The table below lists the lattice parameter b, Drude plasma energy, product of resistivity and mean free path and lattice parameter c of 6 crystals of space group Cmmm that contain indium, calculated with PBEsol in the unnamed code.

| crystal | b (Å) | Drude plasma energy (eV) | resistivity × mean free path (×10⁻¹⁶ Ω m²) | c (Å) |
|---|---|---|---|---|
| In3Ni2Cu | 8.88 | 5.5 | 11.706 | 4.37 |
| MgIn2 | 8.99 | 9.6 | 7.789 | 3.10 |
| In3Ni2Au | 9.01 | 5.1 | 12.127 | 4.41 |
| In3Ni2Ag | 9.05 | 5.4 | 11.633 | 4.39 |
| In3CoNi2 | 9.17 | 4.5 | 12.732 | 4.27 |
| V5In | 12.41 | 3.3 | 13.144 | 3.09 |

In general, the higher the Drude plasma energy, the smaller the product of resistivity and mean free path, although the trend is not strict. An exception: In3Ni2Cu has a higher Drude plasma energy than In3Ni2Ag (5.5 eV and 5.4 eV), but the product of resistivity and mean free path of In3Ni2Cu, 11.706 ×10⁻¹⁶ Ω m², is larger than that of In3Ni2Ag, 11.633 ×10⁻¹⁶ Ω m².